## Computed band gap and formation energy for crystals that contain oxygen

For 12 crystals that contain oxygen, the table gives the band gap and formation energy, all calculated in VASP at the PBE level.

| crystal | structure | band gap (eV) | formation energy (eV/atom) |
|---|---|---|---|
| ZrHf2TiO8 | I-42m | 3.32 | -3.37 |
| La2YAlO6 | R-3 | 4.25 | -3.34 |
| HfSiO4 | P2_1/c | 3.10 | -2.95 |
| BeO | zinc blende | 6.84 | -2.76 |
| Li2HfWO6 | C2 | 3.45 | -2.57 |
| BaSr2TiSn2O9 | P-3m1 | 2.55 | -2.51 |
| SrZrSnPbO6 | Pm | 2.36 | -2.34 |
| Li2O | antifluorite | 4.96 | -1.87 |
| MnZnO2 | Pmc2_1 | 0.00 | -1.37 |
| Hf2SiO | R-3m | 0.00 | -1.24 |
| CuIrO3 | R-3c | 0.00 | -0.58 |
| KSbN2O8 | R-3 | 2.18 | -0.48 |

The formation energy ranges from -3.37 eV/atom for ZrHf2TiO8 up to -0.48 eV/atom for KSbN2O8. There is a general tendency here: the formation energy is mostly lower where the band gap is larger. Li2O doesn't follow this tendency: its band gap is larger than that of HfSiO4 (4.96 eV against 3.10 eV), yet its formation energy is higher (-1.87 eV/atom against -2.95 eV/atom). BeO and ZrHf2TiO8 also go against the trend. BeO has the larger band gap (6.84 eV against 3.32 eV), yet its formation energy is higher (-2.76 eV/atom against -3.37 eV/atom).

As usual with PBE, the calculated band gaps are likely smaller than measured ones.